Table of volume per atom and density of states near the Fermi level for crystals that contain mercury

This table gives the volume per atom and density of states near the Fermi level of 8 crystals that contain mercury, as obtained from r2SCAN+rVV10 calculations carried out in the unnamed plane-wave code. Unlike the other columns, the mean atomic mass does not come from the calculations but simply from the formula.

\begin{tabular}{lrrr}
\hline
crystal & volume per atom (Å³) & mean atomic mass (u) & DOS within 0.2 eV of the Fermi level (states/eV per atom) \\
\hline
HgS (rock salt) & 20.6 & 116.3 & 0.422 \\
Hg4Te2SeS (P4/mmm) & 24.9 & 146.1 & 0.500 \\
Hg3TeS2 (I4/mmm) & 23.3 & 132.2 & 0.372 \\
Hg2PbSe2S (P-3m1) & 24.0 & 133.1 & 0.140 \\
HgTe (rock salt) & 27.6 & 164.1 & 0.559 \\
CuHgI4 (P-4m2) & 35.9 & 128.6 & 0.709 \\
HgPbSe2 (P-6m2) & 35.4 & 141.4 & 0.143 \\
HgSnSe2 (P-6m2) & 34.8 & 119.3 & 0.188 \\
\hline
\end{tabular}

The volume per atom ranges from 20.6 Å³ for HgS to 35.9 Å³ for CuHgI4. For these crystals, the density of states near the Fermi level and the volume per atom appear to vary independently of each other. For the 4 crystals that contain sulfur, the mean volume per atom comes to 23.2 Å³. The other crystals give a mean of 33.4 Å³.